Calculations with the unnamed code at the r2SCAN+rVV10 level yielded the band gap and effective electron mass reported below for 8 single layers.

| crystal | band gap (eV) | electron mass (mₑ) |
|---|---|---|
| Tl2O | 1.163 | 0.13 |
| Bi2Te3 | 1.298 | 0.11 |
| ZnPbO2 | 2.073 | 0.45 |
| GaIn3Se3S | 2.095 | 0.20 |
| ZnPb2O3 | 2.345 | 0.50 |
| V2O5 | 2.530 | 2.53 |
| MgTiO3 | 3.954 | 1.95 |
| BN | 5.182 | 0.94 |

The effective electron mass and the band gap tend to increase together, so that crystals whose effective electron mass is larger mostly show a larger band gap. This trend does not hold for every pair, however. Of V2O5 and BN, V2O5 has the larger effective electron mass (2.53 mₑ against 0.94 mₑ), yet its band gap (2.530 eV) is smaller than that of BN (5.182 eV). The band gap ranges from 1.163 eV for Tl2O to 5.182 eV for BN.